I calculated the band gap, volume per atom and density of 12 crystals with the cubic perovskite structure with PBEsol+U, running VASP, and set out the values in the table below.

```
crystal  band gap (eV)  volume per atom (Å³)  density (g/cm³)
SrMoO3            0.00                  12.5              6.2
LuVO3             0.00                  10.5              8.7
MoPbO3            0.00                  12.6              9.3
CsZnF3            4.53                  14.4              5.9
LaVO3             0.00                  11.3              7.0
SrTiO3            2.15                  12.1              5.0
BaSnO3            0.71                  14.1              7.1
HfPbO3            2.38                  13.8             10.4
CaTiO3            2.21                  11.6              3.9
CaMoO3            0.00                  12.1              5.1
CrPbO3            0.00                  11.4              8.9
CsMgF3            6.88                  14.5              4.9
```

- The largest volume per atom in the table belongs to CsMgF3 and the smallest to LuVO3.
- I find that volume per atom and band gap tend to rise together: where the volume per atom is larger, the band gap is usually larger as well.
- I note an exception in MoPbO3 and CaTiO3. Although MoPbO3 has a larger volume per atom (12.6 Å³) than CaTiO3 (11.6 Å³), its band gap of 0.00 eV is smaller than the 2.21 eV found for CaTiO3.